The table covers 9 crystals of space group R3m. Its columns give the elastic constant C12 and band gap, as calculated with PBEsol+D3 in SIESTA.

| crystal | C12 (GPa) | band gap (eV) |
|---|---|---|
| MgZnSe2 | 45.4 | 1.806 |
| MgCdS2 | 52.4 | 2.027 |
| MgCdTe2 | 34.1 | 1.482 |
| MgCdSe2 | 45.2 | 1.443 |
| InBiTeSe2 | 42.2 | 0.338 |
| ZnCd3SeS3 | 62.6 | 1.265 |
| SiPbCS | 39.1 | 0.464 |
| SiSnC2 | 85.6 | 0.822 |
| Mg2Zn3O5 | 117.1 | 1.467 |

In this table, the elastic constant C12 and the band gap show no clear relation. The table holds 3 crystals that contain zinc. The mean elastic constant C12 is 75.0 GPa for these and 49.8 GPa for the rest.